### Crystals of three elements compared by shear modulus, volume per atom and longitudinal speed of sound

The table below lists the shear modulus, volume per atom and longitudinal speed of sound of 7 crystals of three elements, all calculated with r2SCAN in the unnamed plane-wave code.

| crystal | shear modulus (GPa) | volume per atom (Å³) | longitudinal speed of sound (km/s) |
|---|---|---|---|
| Si5GeN8 (I-4) | 154.4 | 9.82 | 10.9 |
| Ti2AlB (P6_3/mmc) | 81.3 | 15.02 | 7.8 |
| GaAlP2 (P-4m2) | 54.4 | 20.42 | 7.1 |
| LaNbO4 (P2/c) | 57.0 | 13.79 | 6.1 |
| Ta3AlRu2 (P4/mmm) | 91.2 | 16.23 | 5.0 |
| ZrAu7Pt (Imm2) | 18.2 | 17.71 | 3.2 |
| Cd3HgTe4 (P-43m) | 14.0 | 35.31 | 3.1 |

Of the crystals in the table, Cd3HgTe4 has the largest volume per atom, 35.31 Å³, and Si5GeN8 has the smallest, 9.82 Å³. Crystals with a higher shear modulus mostly have a smaller volume per atom, although this is a tendency rather than a strict rule. Ta3AlRu2 and LaNbO4 go against this. The shear modulus is higher for Ta3AlRu2 (91.2 GPa) than for LaNbO4 (57.0 GPa), whereas the volume per atom of Ta3AlRu2, 16.23 Å³, is larger than that of LaNbO4, 13.79 Å³.